# Crystals that contain magnesium: minimum optical phonon frequency, refractive index, volume per atom and birefringence

10 crystals that contain magnesium listed. Their minimum optical phonon frequency, refractive index, volume per atom and birefringence were calculated with PBEsol, run in the unnamed code.

```
crystal	min. optical phonon at Γ (cm⁻¹)	long-wavelength refractive index	volume per atom (Å³)	birefringence, extraordinary less ordinary index
MgGeN2 (R-3m)	213.68	2.5	9.46	-0.20
Mg4TiSiO8 (F-43m)	183.92	1.9	9.99	0.00
Mg4HfSiO8 (F-43m)	148.04	1.8	10.50	0.00
LiMg2InS4 (I-42m)	99.77	2.1	22.52	0.03
KMg2GaS4 (I-42m)	96.45	2.2	22.74	-0.05
MgS (wurtzite)	85.13	2.0	22.55	0.03
Ba2MgS3 (P-3m1)	66.57	2.4	26.42	0.02
MgTe (wurtzite)	36.45	2.4	33.38	0.03
Mg5CdTe6 (P31m)	34.08	2.4	33.51	0.02
La2MgHfO6 (R3)	25.39	2.2	12.94	-0.09
```

The minimum optical phonon frequency of MgGeN2 is the highest here, 213.68 cm⁻¹. That of La2MgHfO6 is the lowest, 25.39 cm⁻¹. Volume per atom and minimum optical phonon frequency tend to move in opposite directions here. There are exceptions. KMg2GaS4 and La2MgHfO6 go against this. Volume per atom: 22.74 Å³ for KMg2GaS4, 12.94 Å³ for La2MgHfO6. Minimum optical phonon frequency: 96.45 cm⁻¹ for KMg2GaS4, 25.39 cm⁻¹ for La2MgHfO6. So KMg2GaS4 has the larger volume per atom but the higher minimum optical phonon frequency.